Calculated minimum direct gap, electron affinity and ionisation energy for films with (110) faces

We run HSE06@PBE calculations in GPAW on 11 films with (110) faces and collect their minimum direct gap, electron affinity and ionisation energy in the table below. We take the crystal structures as relaxed beforehand with PBEsol, and compute everything here on top of them.

```
crystal,crystal structure,film,minimum direct gap (eV),electron affinity (eV),ionisation energy (eV)
CsCl(110),CsCl type,17.3 Å,5.7,0.76,6.434
YNbO4(110),C2/c,9.5 Å,5.4,1.11,6.474
NaAgCl2(110),P4/mmm,11.0 Å,4.3,3.20,6.207
ZnS(110),zinc blende,3.8 Å,4.0,2.92,6.910
MgCdTe2(110),I-42d,4.6 Å,3.1,2.99,6.098
Na2Te(110),antifluorite,10.2 Å,2.9,2.34,5.198
GaP(110),zinc blende,13.5 Å,2.4,4.14,5.742
AlAs(110),zinc blende,14.1 Å,2.1,4.28,5.737
AlSb(110),–,"9 Å, Sb at the surface",1.8,3.90,5.148
LiZnN(110),half-Heusler,8.6 Å,1.7,3.09,4.746
AlP(110),zinc blende,5.8 Å,1.3,4.99,6.053
```

When the ionisation energy goes up, the minimum direct gap mostly goes up with it. Take AlP(110) and Na2Te(110). The ionisation energy of AlP(110) is higher, 6.053 eV against 5.198 eV, but its minimum direct gap, 1.3 eV, is smaller than that of Na2Te(110), 2.9 eV.

The same thing happens with ZnS(110) and CsCl(110). Going from CsCl(110) to ZnS(110), the ionisation energy rises from 6.434 eV to 6.910 eV, and still the minimum direct gap of ZnS(110), at 4.0 eV, is smaller than the 5.7 eV of CsCl(110). If we scan the ionisation energy column, ZnS(110) comes out on top and LiZnN(110) ends up at the bottom. For MgCdTe2(110) we find an ionisation energy of 6.098 eV and a minimum direct gap of 3.1 eV. For AlP(110) the ionisation energy is about the same, 6.053 eV, but the minimum direct gap is clearly different, 1.3 eV.